Summary of minimum direct gaps for crystals that contain nitrogen

Listed below are 12 crystals that contain nitrogen together with their minimum direct gaps. These values were obtained from PBEsol calculations in GPAW. Structural relaxation was carried out in advance with r2SCAN, not with the method used for the values reported here. The values of mean atomic mass were taken from the formulas and are not outputs of the calculations.

| crystal | structure | minimum direct gap (eV) | mean atomic mass (u) |
|---|---|---|---|
| CuBC4N4 | P-43m | 3.5 | 17.8 |
| AlGaBN3 | P3m1 | 3.4 | 24.9 |
| Ti3N2O3 | Cm | 1.7 | 27.5 |
| SiGe5N8 | R-3m | 2.1 | 35.9 |
| Al2GaInN4 | P3m1 | 1.1 | 36.8 |
| GaBAsN | Pmn2_1 | 0.6 | 42.4 |
| Ge5SnN8 | R-3m | 1.3 | 42.4 |
| InAlN2 | Pmc2_1 | 1.3 | 42.5 |
| InAlN2 | P3m1 | 0.7 | 42.5 |
| HfGe5N8 | R-3m | 0.9 | 46.7 |
| Cd2Ge2N3Cl3 | R3 | 1.0 | 51.8 |
| Hf5SiN8 | F-43m | 1.0 | 73.8 |

The data indicate that mean atomic mass and minimum direct gap tend to move in opposite directions. A higher mean atomic mass is mostly accompanied by a smaller minimum direct gap. This does not hold for Cd2Ge2N3Cl3 and GaBAsN. The mean atomic mass is 51.8 u for Cd2Ge2N3Cl3 and 42.4 u for GaBAsN, whereas the minimum direct gap is 1.0 eV for Cd2Ge2N3Cl3 and 0.6 eV for GaBAsN, so that the minimum direct gap of Cd2Ge2N3Cl3 is larger. The largest minimum direct gap in the table belongs to CuBC4N4 (3.5 eV). The smallest belongs to GaBAsN (0.6 eV). For the 3 crystals in the table that contain boron, the mean minimum direct gap amounts to 2.5 eV. The remaining crystals average 1.2 eV.